Calculations with HSE06, performed in VASP 6.6.1, provide the gap between filled and empty levels and substitution energy of the 8 point defects in crystals that contain magnesium tabulated below.

| crystal | crystal structure | defect | gap between filled and empty levels (eV) | substitution energy (eV) |
|---|---|---|---|---|
| MgO | rock salt | Na-doped, cell of 32 atoms | 0.0 | 5.76 |
| Ba2MgAs2 | Cmc2_1 | Rb-doped, cell of 30 atoms | 0.0 | 2.80 |
| MgSe | zinc blende | Cd-doped, cell of 54 atoms | 3.5 | 1.33 |
| MgTe | wurtzite | Ti-doped, cell of 48 atoms | 2.4 | 0.82 |
| MgTi2O5 | Cmcm | Se-doped, cell of 48 atoms | 3.1 | 6.14 |
| BaMgF4 | Cmc2_1 | Zn-doped, cell of 24 atoms | 8.3 | 3.60 |
| MgMoO4 | C2/m | Ta-doped, cell of 24 atoms | 1.4 | 0.11 |
| MgSiN2 | Pna2_1 | F-doped, cell of 32 atoms | 3.9 | 1.22 |

The crystals Se-doped MgTi2O5 and Ta-doped MgMoO4 mark the two ends of the range in substitution energy, with 6.14 eV and 0.11 eV, respectively. Comparing the columns for substitution energy and gap between filled and empty levels reveals no consistent trend. A comparison of group means shows that the 3 crystals that contain oxygen average 4.00 eV in substitution energy, and the others 1.95 eV.